### Table of lattice parameter b, mean nearest-neighbour distance, minimum direct gap and lattice parameter c for crystals of space group C222

This table gives calculated lattice parameter b, mean nearest-neighbour distance, minimum direct gap and lattice parameter c for 9 crystals of space group C222. The method is PW91, and the program is SIESTA.

| crystal | b (Å) | mean nearest-neighbour distance (Å) | minimum direct gap (eV) | c (Å) |
|---|---|---|---|---|
| TiC2O6 | 9.0506 | 1.4366 | 2.770 | 5.4178 |
| Zr2HfTiO8 | 10.5356 | 2.0245 | 2.924 | 5.6101 |
| Si2SnO6 | 9.5126 | 1.6763 | 3.038 | 5.8926 |
| GeC2O6 | 8.2497 | 1.4437 | 3.623 | 5.2055 |
| TiGe2O6 | 9.8425 | 1.7778 | 3.675 | 6.1171 |
| TiSi2O6 | 9.4715 | 1.6584 | 4.198 | 5.8533 |
| Si2GeO6 | 9.0410 | 1.6493 | 4.242 | 5.7166 |
| ZrSi2O6 | 9.9390 | 1.6761 | 5.317 | 6.0504 |
| Si2CO6 | 8.2247 | 1.4973 | 6.049 | 5.2930 |

In general, the lattice parameter b is larger where the mean nearest-neighbour distance is larger, though not in every case. Compare Si2CO6 with TiC2O6: a larger mean nearest-neighbour distance for Si2CO6 (1.4973 Å against 1.4366 Å) comes with a smaller lattice parameter b (8.2247 Å against 9.0506 Å). The lattice parameter b ranges from 8.2247 Å for Si2CO6 to 10.5356 Å for Zr2HfTiO8. A mean lattice parameter b of 8.5083 Å holds for the 3 crystals that contain carbon, against 9.7237 Å for the rest.